The band gap on the k-point mesh and lattice parameter a of crystals of space group Imma that contain fluorine

For 11 crystals of space group Imma that contain fluorine, the band gap on the k-point mesh and lattice parameter a were calculated with PBE+U, using VASP 6.6.1. The table collects the results. Gaps under 0.1 eV are given as zero.

| crystal | gap on the k-point mesh (eV) | a (Å) |
|---|---|---|
| Na2AlCoF7 | 3.61 | 7.171 |
| KCrFeF6 | 2.31 | 7.226 |
| Na2GaNiF7 | 4.66 | 7.253 |
| KScNiF6 | 5.30 | 7.366 |
| MgCrCu2F7 | 0.51 | 7.400 |
| RbScCoF6 | 3.43 | 7.436 |
| KMn3F7 | 2.80 | 7.447 |
| K2MgCrF7 | 4.03 | 7.563 |
| Li2VCoF7 | 2.34 | 7.638 |
| RbCrCdF6 | 3.73 | 7.655 |
| V2SeO4F2 | 1.91 | 8.023 |

Knowing the lattice parameter a of a crystal here says little about its band gap on the k-point mesh. The lattice parameter a hardly separates KScNiF6 from MgCrCu2F7 (7.366 Å against 7.400 Å). Their band gaps on the k-point mesh, 5.30 eV and 0.51 eV, differ clearly.